**Surface energy and mean nearest-neighbour distance in films with (010) faces that contain carbon**

This entry lists 8 films with (010) faces that contain carbon together with their surface energy and mean nearest-neighbour distance, which I obtained from PET-OMAD-S calculations in UPET.

| crystal | crystal structure | film | surface energy (J/m²) | mean nearest-neighbour distance (Å) |
|---|---|---|---|---|
| HfTaNbC3(010) | Imm2 | 11.2 Å | 1.68 | 2.175 |
| HfTa2C3(010) | Immm | 9.0 Å | 1.73 | 2.171 |
| Hf2CN(010) | Pmmn | 4.6 Å | 1.71 | 2.153 |
| Nb2CN(010) | Pmmn | 8.8 Å | 1.33 | 2.131 |
| Zr3Ti2VC6(010) | C2/m | 14.3 Å | 3.35 | 2.118 |
| ZrTiW2C4(010) | C2/m | 4.7 Å | 3.28 | 2.102 |
| TaV2MoC4(010) | C2/m | 6.0 Å | 2.97 | 2.001 |
| V2C(010) | Pbcn | 11.5 Å | 3.47 | 1.968 |

Of all entries, V2C(010) comes out with the highest surface energy (3.47 J/m²), while Nb2CN(010) has the lowest (1.33 J/m²). As a rule, a larger mean nearest-neighbour distance goes with a lower surface energy in this table. HfTa2C3(010) does not fit this: its mean nearest-neighbour distance is larger than that of Nb2CN(010) (2.171 Å against 2.131 Å), yet its surface energy is higher (1.73 J/m² against 1.33 J/m²). A further exception appears when I compare Zr3Ti2VC6(010) with TaV2MoC4(010). Zr3Ti2VC6(010) has the larger mean nearest-neighbour distance of the two, 2.118 Å against 2.001 Å, yet the surface energy of Zr3Ti2VC6(010) is higher, with 3.35 J/m² against 2.97 J/m² for TaV2MoC4(010). Averaged over the 3 crystals that contain vanadium, the surface energy is 3.26 J/m². For the rest it is 1.95 J/m².